Crystals of space group I-4m2: computed maximum atomic spin moment, formation energy and degree of spin polarisation near the Fermi level

Listed here are the maximum atomic spin moment, formation energy and degree of spin polarisation near the Fermi level of 7 crystals of space group I-4m2. All values were obtained from PBEsol calculations run in SIESTA 5.4.2.

| crystal | max. spin moment of an atom (μB) | formation energy (eV/atom) | degree of spin polarisation (%) |
|---|---|---|---|
| FePtB2 | 0.8 | -0.16 | 73 |
| FePdB2 | 0.9 | -0.22 | 69 |
| CaCoAgAs2 | 0.9 | -0.32 | 51 |
| FeNiB2 | 1.0 | -0.40 | 48 |
| SrMnAuAs2 | 3.8 | -0.50 | 58 |
| VWCN | 0.5 | -0.52 | 7 |
| SrMnCuAs2 | 3.6 | -0.57 | 25 |

Where a crystal has a higher formation energy than another, its degree of spin polarisation near the Fermi level is in most cases higher as well. Exceptions exist, such as CaCoAgAs2 compared with SrMnAuAs2. The formation energy of CaCoAgAs2 (-0.32 eV/atom) is higher than that of SrMnAuAs2 (-0.50 eV/atom), but its degree of spin polarisation near the Fermi level (51 %) is lower than 58 %.

A steady increase in formation energy is seen when one element is replaced by the next one down its group: FeNiB2 -0.40 eV/atom, FePdB2 -0.22 eV/atom, FePtB2 -0.16 eV/atom. The highest formation energy in the table is found for FePtB2 (-0.16 eV/atom), and the lowest formation energy for SrMnCuAs2 (-0.57 eV/atom). A mean formation energy of -0.26 eV/atom is obtained for the 3 crystals that contain iron, compared with -0.48 eV/atom for the others.